**Calculated change in volume per atom and distance to the site's neighbours of point defects in crystals that contain sulfur**

Below are the change in volume per atom and distance to the site's neighbours of 7 point defects in crystals that contain sulfur. All values come from calculations with PBE in VASP.

```
crystal,crystal structure,defect,change in volume (%),mean distance to neighbours (Å)
ZrWS4,Pc,12.5% Sb,6.77,3.05
AlInS3,R-3,12.5% Cd,0.12,2.72
CdHgS2,Pmm2,16.7% As,1.58,2.67
Hg6TeSe2S3,P3m1,16.7% P,-0.47,2.56
OsS2,Pa-3,25% Ta,6.18,2.45
Zn4CdTeS4,R3m,25% Ga,4.08,2.43
MgZn3S4,Pmm2,"6.25% P, +3% biaxial strain in the (001) plane",0.32,2.43
```

The change in volume per atom gives no clear indication of the distance to the site's neighbours here.